Computed band gaps of selected crystals of space group Pm

Here we collect calculated band gaps for 7 crystals of space group Pm. The calculations used LDA and were run in CP2K. All structures used here were first relaxed with r2SCAN. Unlike the other columns, the mean atomic mass follows from the chemical formula and needs no calculation.

```
crystal        band gap (eV)  mean atomic mass (u)
Zr3TiSi4               0.000                 54.23
ScAl3N4                3.552                 22.74
ScGa3N4                2.173                 38.77
MgZn2CdO4              0.615                 41.43
Si4Ge3SnPb3C5          0.000                 70.66
Si4Ge3Sn4C5            0.000                 54.07
ScIn3N4                0.708                 55.68
```

Down the group, the band gap falls steadily: ScAl3N4 3.552 eV, ScGa3N4 2.173 eV, ScIn3N4 0.708 eV. Crystals with a higher mean atomic mass mostly have a smaller band gap, though this is a tendency and not a strict rule.

ScIn3N4 and Si4Ge3Sn4C5 go against this trend. ScIn3N4 has the higher mean atomic mass of the two (55.68 u against 54.07 u), yet its band gap (0.708 eV) is larger than that of Si4Ge3Sn4C5 (0.000 eV). If we separate out the 3 crystals that contain scandium, their mean band gap comes to 2.144 eV, against 0.154 eV for the rest.

With LDA, calculated band gaps tend to be smaller than measured ones, so the values here should be read with that in mind.